Computed distance to the site's neighbours and change in volume per atom for point defects in crystals that contain tellurium

The table below holds the distance to the site's neighbours and change in volume per atom of 7 point defects in crystals that contain tellurium. All values were calculated with LDA in CP2K 2026.2.

```
crystal,crystal structure,defect,mean distance to neighbours (Å),change in volume (%)
Sb2TeSe2,R3m,"P-doped, +3% biaxial strain in the (0001) plane, cell of 35 atoms",2.65,-1.76
MoTeSe,P-6m2,25% As,2.53,-1.94
In4Te3,R-3m,"Pb-doped, cell of 28 atoms",3.15,1.01
GaIn3Te2Se2,P3m1,"Pb-doped, cell of 32 atoms",2.81,0.66
Ge2TeS,Pm,12.5% P,2.47,-1.07
Ge4SnTe5,R3m,20% I,3.24,0.76
Sb4Te5Se,R3m,"As-doped, cell of 40 atoms",2.80,-0.85
```

The distance to the site's neighbours of Ge4SnTe5 with 20% I, 3.24 Å, is the largest in the table, and that of Ge2TeS with 12.5% P, 2.47 Å, is the smallest. A larger distance to the site's neighbours mostly goes with a larger change in volume per atom. The tendency does not hold for P-doped Sb2TeSe2 and Ge2TeS with 12.5% P: the distance to the site's neighbours of P-doped Sb2TeSe2 is larger (2.65 Å against 2.47 Å), but its change in volume per atom, -1.76 %, is smaller than that of Ge2TeS with 12.5% P, -1.07 %.